Using ABINIT 10.8.3 and PBE, we determined the Young's modulus and elastic constant C44 of 6 crystals that contain lead. The table summarizes these results.

| crystal | structure | Young's modulus (GPa) | C44 (GPa) |
|---|---|---|---|
| TlPbI3 | cubic perovskite | 14.58 | 2.00 |
| RbPbI3 | cubic perovskite | 16.25 | 2.97 |
| CsPbI3 | cubic perovskite | 16.98 | 3.38 |
| PbS | rock salt | 76.04 | 19.96 |
| HfTiPb2O6 | Fm-3m | 191.23 | 61.79 |
| SnPbO3 | cubic perovskite | 200.19 | 76.07 |

Of the crystals listed, SnPbO3 had the highest Young's modulus (200.19 GPa) and TlPbI3 the lowest (14.58 GPa). The order of the crystals by Young's modulus matched their order by elastic constant C44 without exception. The mean Young's modulus was 15.94 GPa among the 3 crystals that contain iodine and 155.82 GPa among the others.